Calculated values of maximum lasting d-shell moment and Sommerfeld coefficient for crystals that contain niobium

I computed the maximum lasting d-shell moment and Sommerfeld coefficient of 18 crystals that contain niobium at the PBEsol+DMFT level with w2dynamics 1.1.5 on the bands of Quantum ESPRESSO 7.5, and the table below summarizes the values. The crystal structures had been relaxed with r2SCAN before these calculations. The calculations assume a paramagnet at 600 K. The column with the mean atomic mass is determined by the formula of each crystal rather than by the calculations.

| crystal | structure | max. lasting moment of a d shell (μB) | mean atomic mass (u) | Sommerfeld coefficient γ (mJ/(K²·mol of atoms)) |
|---|---|---|---|---|
| Ta7NbN8 | P-6m2 | 0.00 | 92 | 0.461 |
| Nb6As5P | P-62m | 0.00 | 80 | 0.421 |
| HfNbIr6 | Fm-3m | 0.00 | 178 | 1.272 |
| TiNb2Si6 | C222 | 0.05 | 45 | 0.649 |
| Ta2NbCN2 | Pm | 0.07 | 82 | 0.528 |
| YNbN2 | P3m1 | 0.07 | 52 | 0.401 |
| Nb2GaC | R-3m | 0.08 | 67 | 1.171 |
| TaNb2CN2 | Amm2 | 0.09 | 68 | 1.229 |
| NbIr | P4/mmm | 0.10 | 143 | 2.000 |
| NbS | WC type | 0.11 | 62 | 1.825 |
| NbPt2 | I4/mmm | 0.11 | 161 | 1.278 |
| NbN | rock salt | 0.11 | 53 | 1.210 |
| NbO2 | rutile | 0.17 | 42 | 1.394 |
| HfTaNbRu3 | P4mm | 0.17 | 126 | 2.450 |
| Nb6AlGa | Pm-3 | 0.18 | 82 | 4.290 |
| Ba2HfNbO6 | R-3m | 0.31 | 64 | 0.800 |
| NbAlCo2 | Heusler | 0.57 | 59 | 6.755 |
| Mg2NbO3 | Immm | 1.05 | 32 | 2.799 |

There is a general tendency for the maximum lasting d-shell moment to be larger when the Sommerfeld coefficient is larger. This does not hold for NbIr and Ba2HfNbO6. Although the Sommerfeld coefficient of NbIr is larger (2.000 mJ/(K²·mol of atoms) compared with 0.800 mJ/(K²·mol of atoms)), its maximum lasting d-shell moment of 0.10 μB is smaller than the 0.31 μB of Ba2HfNbO6.